### Density and mean nearest-neighbour distance of elemental crystals

This table covers 11 elemental crystals. Listed are density and mean nearest-neighbour distance, calculated at the SevenNet-l3i5 level with SevenNet 0.13.0.

```
crystal  structure  density (g/cm³)  mean nearest-neighbour distance (Å)
Mn          P4_132              8.3                                2.360
Mn             fcc              8.5                                2.481
Si        I4_1/amd              3.0                                2.494
Ge           Pm-3m              6.2                                2.691
Pd            Cmcm             10.8                                2.693
Mo             fcc              9.9                                2.837
Ag             bcc              9.9                                2.868
Sn          P6/mmm              6.9                                3.098
Sb             bcc              7.4                                3.291
Dy             hcp              8.4                                3.517
K             R-3m              0.9                                4.731
```

No clear link between density and mean nearest-neighbour distance appears in these data. The density of Mn (fcc) is 8.5 g/cm³, close to 8.4 g/cm³ for Dy. Their mean nearest-neighbour distance values, 2.481 Å and 3.517 Å, are clearly apart. The largest mean nearest-neighbour distance in the table belongs to K at 4.731 Å, the smallest to Mn (P4_132) at 2.360 Å.